### Computed Poisson's ratio, c-axis lattice thermal conductivity at 300 K, linear thermal expansion coefficient at 300 K and volume per atom across crystals of space group P3m1

The table below lists Poisson's ratio, c-axis lattice thermal conductivity at 300 K, linear thermal expansion coefficient at 300 K and volume per atom for 11 crystals of space group P3m1, all calculated with PBEsol in VASP.

| crystal | Poisson's ratio | c-axis lattice thermal conductivity at 300 K (W/(m K)) | linear thermal expansion at 300 K (×10⁻⁶/K) | volume per atom (Å³) |
|---|---|---|---|---|
| ScCuS2 | 0.316 | 4.21 | 11.4 | 17.56 |
| LuCuS2 | 0.310 | 5.41 | 11.9 | 18.78 |
| MgZn2TeSe2 | 0.332 | 5.54 | 6.4 | 25.58 |
| Cd2SeS | 0.371 | 7.68 | 3.5 | 26.48 |
| BeCdSeS | 0.323 | 10.44 | 7.0 | 20.55 |
| MgZn2S3 | 0.332 | 13.24 | 5.6 | 20.28 |
| Ga3SbP2 | 0.253 | 15.81 | 5.4 | 22.75 |
| Al2SbP | 0.279 | 16.52 | 3.2 | 24.59 |
| AlGaBP3 | 0.248 | 21.30 | 4.2 | 17.30 |
| Al2SbAs | 0.277 | 21.70 | 3.6 | 26.02 |
| Ga3AsP2 | 0.241 | 31.82 | 5.2 | 20.91 |

For ScCuS2 the c-axis lattice thermal conductivity at 300 K is 4.21 W/(m K), the lowest in the set, whereas Ga3AsP2 reaches 31.82 W/(m K), the highest. Mostly, the crystals with a higher Poisson's ratio show a lower c-axis lattice thermal conductivity at 300 K. Not every crystal follows the trend. For MgZn2S3 the Poisson's ratio is 0.332, higher than the 0.310 of LuCuS2, and still its c-axis lattice thermal conductivity at 300 K (13.24 W/(m K)) is higher than that of LuCuS2 (5.41 W/(m K)). The same thing happens with Cd2SeS and ScCuS2. Although Cd2SeS has a higher Poisson's ratio (0.371 vs. 0.316), its c-axis lattice thermal conductivity at 300 K is higher, with 7.68 W/(m K) for Cd2SeS against 4.21 W/(m K) for ScCuS2. The 3 crystals that contain gallium have a mean c-axis lattice thermal conductivity at 300 K of 22.98 W/(m K), the others one of 10.59 W/(m K).